### Computed band gap and volume per atom for a set of crystals of space group P-4m2

Calculations with revPBE+D3(BJ) in GPAW 26.7.0 yielded the band gap and volume per atom of 7 crystals of space group P-4m2, which are listed below.

```
crystal  band gap (eV)  volume per atom (Å³)
Hg2SeS            0.00                27.442
In2AsP            0.29                26.532
CdHgS2            0.46                25.256
Ga4P3N            0.62                17.952
Zn2TeS            1.13                23.107
BeHgS2            1.27                18.881
MgHgS2            1.36                23.707
```

The data indicate an inverse tendency: where the volume per atom is larger, the band gap is mostly smaller. An exception is MgHgS2: its volume per atom (23.707 Å³) is larger than that of Ga4P3N (17.952 Å³), yet its band gap (1.36 eV) is larger than that of Ga4P3N (0.62 eV). Of all entries, Hg2SeS shows the largest volume per atom, 27.442 Å³, and Ga4P3N the smallest, 17.952 Å³.